**Calculated density, effective hole mass and band gap for crystals of space group Fm-3m**

This table covers 6 crystals of space group Fm-3m. It shows density, effective hole mass and band gap. Each value is a PBEsol result from CP2K 2026.2.

```
crystal     density (g/cm³)  hole mass (mₑ)  band gap (eV)
Cs2TlBiCl6             4.05            0.18           1.72
K2CuBiCl6              3.39            0.40           0.73
TiSiPb2O6              8.67            0.42           1.57
K3InF6                 3.04            2.02           5.17
Ca2ZrTiO6              4.14            1.20           2.40
Ba2TiSnO6              6.52            1.09           2.50
```

Band gap and effective hole mass tend to move together. Where the band gap is larger, the effective hole mass is mostly larger. One exception is Cs2TlBiCl6 compared with K2CuBiCl6. The band gap of Cs2TlBiCl6 is larger (1.72 eV against 0.73 eV). Its effective hole mass, 0.18 mₑ, is still smaller than the 0.40 mₑ of K2CuBiCl6. The largest band gap belongs to K3InF6 (5.17 eV). The smallest band gap belongs to K2CuBiCl6 (0.73 eV).